# Films that contain selenium, electron affinity, band gap, mean nearest-neighbour distance and ionisation energy

For 13 films that contain selenium, we calculated the electron affinity, band gap, mean nearest-neighbour distance and ionisation energy with PBEsol, using VASP. The results are collected in the following table.

```json
[
  {"crystal": "Zn2BeSeS2(11-20)", "crystal structure": "P3m1", "film": "5.6 Å", "electron affinity (eV)": 3.91, "band gap (eV)": 2.072, "mean nearest-neighbour distance (Å)": 2.19, "ionisation energy (eV)": 6.0},
  {"crystal": "CsInSe3(100)", "crystal structure": "P2_1/c", "film": "8.0 Å", "electron affinity (eV)": 2.94, "band gap (eV)": 1.766, "mean nearest-neighbour distance (Å)": 2.72, "ionisation energy (eV)": 4.7},
  {"crystal": "ZnSe(10-10)", "crystal structure": "wurtzite", "film": "10.4 Å", "electron affinity (eV)": 3.96, "band gap (eV)": 1.692, "mean nearest-neighbour distance (Å)": 2.39, "ionisation energy (eV)": 5.7},
  {"crystal": "KSeCN(010)", "crystal structure": "Pbcm", "film": "6.7 Å", "electron affinity (eV)": 1.95, "band gap (eV)": 3.776, "mean nearest-neighbour distance (Å)": 1.73, "ionisation energy (eV)": 5.7},
  {"crystal": "Cd2Pb3Se5(010)", "crystal structure": "C2/m", "film": "12.0 Å", "electron affinity (eV)": 3.79, "band gap (eV)": 0.822, "mean nearest-neighbour distance (Å)": 2.79, "ionisation energy (eV)": 4.6},
  {"crystal": "Zn2SeO(110)", "crystal structure": "–", "film": "8 Å, O at the surface", "electron affinity (eV)": 4.96, "band gap (eV)": 0.502, "mean nearest-neighbour distance (Å)": 2.09, "ionisation energy (eV)": 5.5},
  {"crystal": "In2Se3(110)", "crystal structure": "Imm2", "film": "3.9 Å", "electron affinity (eV)": 3.98, "band gap (eV)": 1.717, "mean nearest-neighbour distance (Å)": 2.51, "ionisation energy (eV)": 5.7},
  {"crystal": "Si5Se2O8(001)", "crystal structure": "–", "film": "9 Å, Se at the surface", "electron affinity (eV)": 4.11, "band gap (eV)": 2.371, "mean nearest-neighbour distance (Å)": 1.68, "ionisation energy (eV)": 6.5},
  {"crystal": "Cs2SeBr6(111)", "crystal structure": "Fm-3m", "film": "6.2 Å", "electron affinity (eV)": 4.07, "band gap (eV)": 2.157, "mean nearest-neighbour distance (Å)": 2.82, "ionisation energy (eV)": 6.2},
  {"crystal": "Ag2Se(100)", "crystal structure": "Cmcm", "film": "6.9 Å", "electron affinity (eV)": 4.11, "band gap (eV)": 1.125, "mean nearest-neighbour distance (Å)": 2.54, "ionisation energy (eV)": 5.2},
  {"crystal": "Pb2TeSe(11-20)", "crystal structure": "R-3m", "film": "8.9 Å", "electron affinity (eV)": 3.86, "band gap (eV)": 0.902, "mean nearest-neighbour distance (Å)": 2.90, "ionisation energy (eV)": 4.8},
  {"crystal": "AlCuSe2(110)", "crystal structure": "I-42d", "film": "7.9 Å", "electron affinity (eV)": 4.04, "band gap (eV)": 1.340, "mean nearest-neighbour distance (Å)": 2.35, "ionisation energy (eV)": 5.4},
  {"crystal": "ZnBeCdSe3(11-20)", "crystal structure": "P3m1", "film": "5.9 Å", "electron affinity (eV)": 3.85, "band gap (eV)": 1.963, "mean nearest-neighbour distance (Å)": 2.33, "ionisation energy (eV)": 5.8}
]
```

The band gap is largest for KSeCN(010) (3.776 eV) and smallest for Zn2SeO(110) (0.502 eV). On the whole, a higher ionisation energy tends to come with a larger band gap. Zn2SeO(110) and CsInSe3(100) go against this tendency. With an ionisation energy of 5.5 eV, Zn2SeO(110) is above CsInSe3(100) (4.7 eV), while the band gap of Zn2SeO(110), 0.502 eV, is smaller than that of CsInSe3(100), 1.766 eV.